# A comparison of Young's modulus and density across crystals of three elements

For this report I calculated the Young's modulus and density of 19 crystals of three elements, using PBEsol in VASP, and the results are gathered in the table below.

```json
[
  {"crystal": "Ta2SiGe", "structure": "Pmm2", "Young's modulus (GPa)": 150.94, "density (g/cm³)": 11.9},
  {"crystal": "ScPbS2", "structure": "P4/mmm", "Young's modulus (GPa)": 83.33, "density (g/cm³)": 6.1},
  {"crystal": "CdPtS2", "structure": "P4/mmm", "Young's modulus (GPa)": 107.10, "density (g/cm³)": 8.9},
  {"crystal": "CdPb2Cl6", "structure": "P-31m", "Young's modulus (GPa)": 30.09, "density (g/cm³)": 4.8},
  {"crystal": "TaV2N3", "structure": "R32", "Young's modulus (GPa)": 613.04, "density (g/cm³)": 9.8},
  {"crystal": "MgCd3Te4", "structure": "Cm", "Young's modulus (GPa)": 34.70, "density (g/cm³)": 5.3},
  {"crystal": "AlRh2W", "structure": "P4/mmm", "Young's modulus (GPa)": 376.02, "density (g/cm³)": 12.6},
  {"crystal": "Al3GaIr4", "structure": "Im-3m", "Young's modulus (GPa)": 262.41, "density (g/cm³)": 14.2},
  {"crystal": "BaTa2O6", "structure": "Pbam", "Young's modulus (GPa)": 173.94, "density (g/cm³)": 8.0},
  {"crystal": "SrMg3O4", "structure": "Pm-3m", "Young's modulus (GPa)": 217.99, "density (g/cm³)": 3.9},
  {"crystal": "K2HI", "structure": "P4/mmm", "Young's modulus (GPa)": 17.77, "density (g/cm³)": 2.3},
  {"crystal": "Be5CdTe6", "structure": "P31m", "Young's modulus (GPa)": 82.74, "density (g/cm³)": 5.4},
  {"crystal": "Cd5TeS4", "structure": "R3m", "Young's modulus (GPa)": 37.83, "density (g/cm³)": 5.1},
  {"crystal": "ZrSiTe", "structure": "P4/nmm", "Young's modulus (GPa)": 133.07, "density (g/cm³)": 6.6},
  {"crystal": "TiTa3N2", "structure": "P3m1", "Young's modulus (GPa)": 322.24, "density (g/cm³)": 13.2},
  {"crystal": "CuAg3Br4", "structure": "Pm-3m", "Young's modulus (GPa)": 31.66, "density (g/cm³)": 6.7},
  {"crystal": "ZnWSe4", "structure": "P2/c", "Young's modulus (GPa)": 42.64, "density (g/cm³)": 7.1},
  {"crystal": "Tl2MoO6", "structure": "P-31m", "Young's modulus (GPa)": 150.71, "density (g/cm³)": 8.7},
  {"crystal": "Ti2TaAl3", "structure": "Pmmm", "Young's modulus (GPa)": 193.66, "density (g/cm³)": 6.2}
]
```

TaV2N3 comes out with the highest Young's modulus in the table, 613.04 GPa, whilst K2HI has the lowest Young's modulus, 17.77 GPa. The data suggest that the density tends to increase with the Young's modulus, even if not every crystal follows this. One exception concerns SrMg3O4 and ZnWSe4. The Young's modulus is higher for SrMg3O4 (217.99 GPa) than for ZnWSe4 (42.64 GPa), while the density of SrMg3O4, at 3.9 g/cm³, is lower than that of ZnWSe4, at 7.1 g/cm³. Another case that does not fit is Ti2TaAl3 against CdPtS2. Although Ti2TaAl3 has the higher Young's modulus, at 193.66 GPa rather than 107.10 GPa, its density of 6.2 g/cm³ is lower than the 8.9 g/cm³ calculated for CdPtS2. The 5 crystals that contain tantalum have a mean Young's modulus of 290.76 GPa, whereas the others have a mean of 114.86 GPa.